## Calculated maximum atomic spin moment and gap between filled and empty levels for iridium-doped crystals

I ran r2SCAN calculations in the unnamed code for 8 iridium-doped crystals and collected their maximum atomic spin moment and gap between filled and empty levels in the table below.

| crystal | crystal structure | defect | max. spin moment of an atom (μB) | gap between filled and empty levels (eV) |
|---|---|---|---|---|
| ZnS | wurtzite | Ir-doped, cell of 36 atoms | 1.6 | 1.067 |
| HfO2 | P4_2/nmc | Ir-doped, cell of 24 atoms | 0.6 | 0.966 |
| ZrO2 | P4_2/nmc | Ir-doped, cell of 48 atoms | 0.6 | 0.929 |
| TaNO | C2/m | Ir-doped, cell of 36 atoms | 0.7 | 0.642 |
| ZnTe | zinc blende | Ir-doped, cell of 32 atoms | 1.4 | 0.505 |
| Si | Cmcm | Ir-doped, cell of 60 atoms | 0.1 | 0.190 |
| Hf3N4 | I-43d | Ir-doped, cell of 28 atoms | 0.4 | 0.038 |
| RuSi | P2_13 | Ir-doped, cell of 32 atoms | 0.1 | 0.000 |

On the whole, the gap between filled and empty levels is larger where the maximum atomic spin moment is larger. One pair that does not fit is Ir-doped ZnTe (maximum atomic spin moment 1.4 μB, gap between filled and empty levels 0.505 eV) and Ir-doped HfO2 (maximum atomic spin moment 0.6 μB, gap between filled and empty levels 0.966 eV). The maximum atomic spin moment of Ir-doped ZnTe is larger, and still its gap between filled and empty levels is smaller. The gap between filled and empty levels ranges from 0.000 eV for Ir-doped RuSi to 1.067 eV for Ir-doped ZnS.